Distance to the site's neighbours and change in volume per atom of point defects in crystals that contain tellurium

The table that follows gathers 10 point defects in crystals that contain tellurium together with their distance to the site's neighbours and change in volume per atom. The values are not measured but calculated, with MACE-MPA-0 as implemented in MACE 0.3.16.

```json
[
  {"crystal": "HgTe", "crystal structure": "zinc blende", "defect": "I-doped, cell of 32 atoms", "mean distance to neighbours (Å)": 3.1982, "change in volume (%)": 2.0},
  {"crystal": "GaIn2Te3", "crystal structure": "P-3m1", "defect": "25% Sn", "mean distance to neighbours (Å)": 3.1592, "change in volume (%)": 1.0},
  {"crystal": "TlCu2Te2", "crystal structure": "I4/mmm", "defect": "Li-doped, cell of 25 atoms", "mean distance to neighbours (Å)": 2.8297, "change in volume (%)": 1.0},
  {"crystal": "Zn4CdTe4Se", "crystal structure": "Imm2", "defect": "Ag-doped, cell of 50 atoms", "mean distance to neighbours (Å)": 2.7431, "change in volume (%)": 0.0},
  {"crystal": "Zn4BeTe2Se3", "crystal structure": "Imm2", "defect": "Li-doped, cell of 30 atoms", "mean distance to neighbours (Å)": 2.6122, "change in volume (%)": 0.5},
  {"crystal": "Cd4TeSe2S", "crystal structure": "Pm", "defect": "12.5% As, +2.25% biaxial strain in the (010) plane", "mean distance to neighbours (Å)": 2.6094, "change in volume (%)": 0.0},
  {"crystal": "NiTe2", "crystal structure": "Pa-3", "defect": "Co-doped, cell of 24 atoms", "mean distance to neighbours (Å)": 2.5931, "change in volume (%)": -0.8},
  {"crystal": "BeTe", "crystal structure": "zinc blende", "defect": "Se-doped, cell of 32 atoms", "mean distance to neighbours (Å)": 2.3469, "change in volume (%)": -1.7},
  {"crystal": "Sc6TeO12", "crystal structure": "R-3", "defect": "Ti-doped, cell of 38 atoms", "mean distance to neighbours (Å)": 2.0281, "change in volume (%)": -1.1},
  {"crystal": "Li2ZrTeO6", "crystal structure": "R3", "defect": "Se-doped, cell of 40 atoms", "mean distance to neighbours (Å)": 1.8527, "change in volume (%)": -1.8}
]
```

The largest change in volume per atom in the table belongs to I-doped HgTe and the smallest to Se-doped Li2ZrTeO6. A larger distance to the site's neighbours goes, in most cases, with a larger change in volume per atom. A counterexample: Ag-doped Zn4CdTe4Se (distance to the site's neighbours 2.7431 Å, change in volume per atom 0.0 %) and Li-doped Zn4BeTe2Se3 (distance to the site's neighbours 2.6122 Å, change in volume per atom 0.5 %). The distance to the site's neighbours of Ag-doped Zn4CdTe4Se is larger, yet its change in volume per atom is smaller.